A table of formation energy and mean nearest-neighbour distance for crystals of space group Pm-3m

We calculated the formation energy and mean nearest-neighbour distance of 7 crystals of space group Pm-3m with MACE-MPA-0 in MACE and list the results below. The mean atomic mass is not a calculated result but follows directly from the chemical formula.

```
crystal      formation energy (eV/atom)  mean atomic mass (u)  mean nearest-neighbour distance (Å)
Mn3ZnC                           −0.073                  48.4                               2.0935
V4C                              −0.130                  43.2                               2.1521
Li8S3O                           −1.396                  14.0                               2.2737
Sc3GaN4                          −1.432                  32.6                               2.2344
LaY3N4                           −1.585                  57.7                               2.5143
Ba4TeSe3                         −1.964                 114.2                               3.3899
Sr7CaZr8O24                      −3.335                  44.2                               2.2681
```

The smallest mean nearest-neighbour distance, 2.0935 Å, belongs to Mn3ZnC, and the largest, 3.3899 Å, to Ba4TeSe3. Crystals with a higher formation energy tend to have a smaller mean nearest-neighbour distance. Compared with Sr7CaZr8O24, LaY3N4 has a higher formation energy (−1.585 eV/atom against −3.335 eV/atom) but a larger mean nearest-neighbour distance (2.5143 Å against 2.2681 Å), contrary to the trend.